Results for crystals that contain oxygen: width of the top valence band and density

The width of the top valence band and density given here for 14 crystals that contain oxygen were obtained by calculation, with PBE as the method and the unnamed code as the code.

| crystal | structure | top valence band width (eV) | density (g/cm³) |
|---|---|---|---|
| LaAlO3 | R-3c | 0.53 | 6.37 |
| ZrO2 | P2_1/c | 0.68 | 5.67 |
| Cu2O | Pn-3m | 0.71 | 5.98 |
| CeO2 | fluorite | 0.79 | 7.00 |
| HfO2 | Pca2_1 | 0.82 | 10.21 |
| BaZrO3 | cubic perovskite | 0.87 | 6.08 |
| BaTiO3 | cubic perovskite | 0.95 | 5.96 |
| SrTiO3 | cubic perovskite | 1.01 | 4.99 |
| KTaO3 | cubic perovskite | 1.07 | 6.84 |
| BaTiO3 | Amm2 | 1.22 | 5.78 |
| KNbO3 | P4mm | 1.50 | 4.44 |
| ZrO2 | fluorite | 1.63 | 6.11 |
| CuCrO2 | R-3m | 1.69 | 5.46 |
| TeO2 | fluorite | 3.12 | 6.79 |

Among all entries, TeO2 shows the largest width of the top valence band and LaAlO3 the smallest width of the top valence band, with values of 3.12 eV and 0.53 eV respectively. The width of the top valence band gives little indication of the density here, since the two do not follow each other in any clear way.